### Minimum direct gap, formation energy, effective electron mass and volume per atom calculated for crystals that contain oxygen

This table reports the minimum direct gap, formation energy, effective electron mass and volume per atom of 8 crystals that contain oxygen, calculated with r2SCAN using VASP 6.6.1.

| crystal | structure | minimum direct gap (eV) | formation energy (eV/atom) | electron mass (mₑ) | volume per atom (Å³) |
|---|---|---|---|---|---|
| BaGeH2O4 | I-42d | 5.05 | −1.986 | 0.428 | 12.694 |
| LaLuO3 | Pnma | 4.73 | −3.836 | 2.158 | 14.693 |
| SrHfAl2O6 | R32 | 4.35 | −3.343 | 0.720 | 10.156 |
| K2La2Si3O10 | I4/mmm | 4.10 | −2.972 | 0.473 | 11.530 |
| BaZrO3 | I4/mcm | 3.73 | −3.652 | 0.518 | 14.881 |
| Hf3TiO8 | P-4m2 | 2.75 | −3.691 | 1.417 | 10.669 |
| MnGeO3 | R-3 | 2.10 | −1.944 | 0.326 | 10.441 |
| NaBiO3 | R3c | 0.78 | −1.268 | 0.660 | 13.215 |

Across the table, the effective electron mass ranges from 0.326 mₑ for MnGeO3 to 2.158 mₑ for LaLuO3. Crystals with a higher formation energy tend to have a smaller effective electron mass. Compared with BaGeH2O4, NaBiO3 has a higher formation energy (−1.268 eV/atom vs. −1.986 eV/atom) and still a larger effective electron mass (0.660 mₑ vs. 0.428 mₑ), contrary to the trend. Close agreement in formation energy between BaZrO3 (−3.652 eV/atom) and Hf3TiO8 (−3.691 eV/atom) is not matched by their effective electron mass, which is 0.518 mₑ and 1.417 mₑ.